## Calculated volume per atom and formation energy for crystals that contain nitrogen

We take 10 crystals that contain nitrogen and compare their volume per atom and formation energy, calculated with PBEsol using VASP.

```
crystal       structure  volume per atom (Å³)  formation energy (eV/atom)
Zr4NbN5            R-3m                11.521                      -1.820
Hf2NbN3          I4/mmm                11.079                      -1.742
Hf4N3            I4/mmm                12.933                      -1.710
Zr6C5N            P-3m1                12.609                      -1.126
YScIn2N4           R-3m                12.645                      -0.900
Ca2HN             P-3m1                15.795                      -0.819
Ta2Nb2V2C5N          Pm                10.886                      -0.241
Ga2AsN            P-4m2                16.407                      -0.147
Mn4Co4CN         P4/mmm                10.254                      -0.010
Ga3B2SbAs3N3       P31m                14.700                       0.007
```

In this table, formation energy and volume per atom show no clear relation. The volume per atom spans from Mn4Co4CN, at 10.254 Å³, to Ga2AsN, at 16.407 Å³. Split the table: the 3 crystals that contain niobium average 11.162 Å³ in volume per atom, the remaining ones 13.620 Å³.